### Densities of crystals of space group P-6m2

Here are 16 crystals of space group P-6m2. The columns show densities. These are calculated values. The method is r2SCAN, and the program is VASP. The mean atomic mass is known from the formula alone. The calculations do not produce it.

| crystal | mean atomic mass (u) | density (g/cm³) |
|---|---|---|
| TaPbSe2 | 136.52 | 9.2 |
| In2AuSn | 136.33 | 9.1 |
| Ta3Pd8Si | 118.52 | 12.7 |
| InAg3 | 109.61 | 9.7 |
| AlW6SiC4 | 100.51 | 13.7 |
| In2CuAg | 100.26 | 8.7 |
| InCu4Bi | 96.33 | 9.6 |
| Cd2AsBr | 94.91 | 6.2 |
| CsZnP | 76.42 | 4.5 |
| TiMoGe2 | 72.27 | 7.5 |
| Y4SbAsS3 | 72.05 | 4.6 |
| ScCu2IN2 | 54.49 | 6.2 |
| Y2MgC2 | 45.23 | 4.1 |
| KCdGeO3F | 41.59 | 4.0 |
| Mg6AlSn | 36.44 | 2.8 |
| Mg14ZnSb | 32.96 | 2.5 |

Among these crystals, AlW6SiC4 has the highest density. Mg14ZnSb has the lowest one. The density tends to follow the mean atomic mass. Crystals whose mean atomic mass is higher mostly have a density that is higher. TaPbSe2 and AlW6SiC4 break this trend. TaPbSe2 has the higher mean atomic mass of the two, 136.52 u against 100.51 u. Yet its density is lower: 9.2 g/cm³ against 13.7 g/cm³. More room per atom explains why TaPbSe2 is less dense than AlW6SiC4. The volume per atom of TaPbSe2 is 24.5 Å³. That of AlW6SiC4 is 12.2 Å³. This holds even though TaPbSe2 has the heavier atoms. Density is mean atomic mass over volume per atom. Compare AlW6SiC4 with In2CuAg. The mean atomic mass is almost equal, 100.51 u against 100.26 u. The density is not: 13.7 g/cm³ against 8.7 g/cm³.